Calculated lattice parameter a and density of states near the Fermi level of crystals of space group I4/mmm

Calculated with mBEEF in VASP, the lattice parameter a and density of states near the Fermi level of 16 crystals of space group I4/mmm are collected in the table below. The mean atomic mass is not a calculated result. It follows directly from the formula.

```
crystal,a (Å),DOS within 0.2 eV of the Fermi level (states/eV per atom),mean atomic mass (u)
La2CuO4,3.996,0.11,57.91
Ta3Mo2,3.195,0.82,146.95
WSi2,3.186,0.07,80.00
InAu2,3.682,0.31,169.59
Ti3WC4,4.303,0.28,46.94
TiAl3,3.818,0.43,32.20
Ti2RuMo2,3.096,0.46,77.74
Ti3VC4,4.270,0.30,30.32
TaAl3,3.814,0.15,65.47
NbAl3,3.816,0.13,43.46
AlAu2,3.317,0.23,140.31
TaNb6,3.266,1.48,105.48
Ti3MoC4,4.303,0.29,35.95
Ta3Nb2,3.265,1.42,145.73
Ti2Ta3,3.276,1.80,127.72
Ta3W2,3.198,0.82,182.11
```

Mean atomic mass and lattice parameter a tend to move in opposite directions here, with some exceptions. Against the tendency, InAu2 shows a higher mean atomic mass than Ti2RuMo2 (169.59 u vs. 77.74 u), while its lattice parameter a is larger (3.682 Å vs. 3.096 Å). The 3 crystals that contain carbon have a mean lattice parameter a of 4.292 Å. The others average 3.456 Å.